Calculations with WC in FLEUR gave the minimum direct gaps of 11 crystals that contain phosphorus, which are listed here. The geometries used here had been relaxed with PBEsol. The mean atomic mass in the table is taken from the chemical formula, not from the calculations.

```
crystal       structure  mean atomic mass (u)  minimum direct gap (eV)
Mg3P2             P-3m1                    27                      1.8
Ca3PCl3           Pm-3m                    37                      1.7
GaAlP2             P3m1                    40                      1.5
Al2AsP            P-4m2                    40                      1.3
Al2GaAsP2          Imm2                    43                      1.5
Al4As3P           P-4m2                    45                      1.3
Al2SbP             P3m1                    52                      0.2
Al2Ga2SbAsP2         Cm                    57                      0.5
Ga3AsP2           I-4m2                    58                      1.2
Ga3SbP2           I-4m2                    65                      0.4
GaInAsP              Pm                    73                      0.2
```

As a rule, though with exceptions, the crystals with a higher mean atomic mass have a smaller minimum direct gap. The tendency does not hold for Ga3AsP2 and Al2SbP. The mean atomic mass of Ga3AsP2 is higher, 58 u against 52 u, but its minimum direct gap, 1.2 eV, is larger than that of Al2SbP, 0.2 eV. Crystals that contain antimony, 3 in number, average a minimum direct gap of 0.4 eV. The rest average 1.3 eV.